The table below lists the basal-plane product of resistivity and mean free path and shear modulus of 10 crystals of space group P4/mmm. All values were calculated with PBE in VASP.

```
crystal  basal-plane product of resistivity and mean free path (×10⁻¹⁶ Ω m²)  shear modulus (GPa)
TiNbC2                                                                  9.78               208.13
FePd                                                                    7.60                75.97
PdPt                                                                    4.16                58.39
Al2RhIr                                                                16.50                95.87
TaCu2Ru                                                                 9.19                64.20
PtIr                                                                    4.27               125.11
ZrHfN2                                                                  6.59               154.09
PdIr                                                                    5.07               114.60
FeNi                                                                    6.86                88.42
TiNbB2                                                                  9.31               124.01
```

Knowing the shear modulus of a crystal here tells you little about its basal-plane product of resistivity and mean free path, because the two do not track each other in any clear way.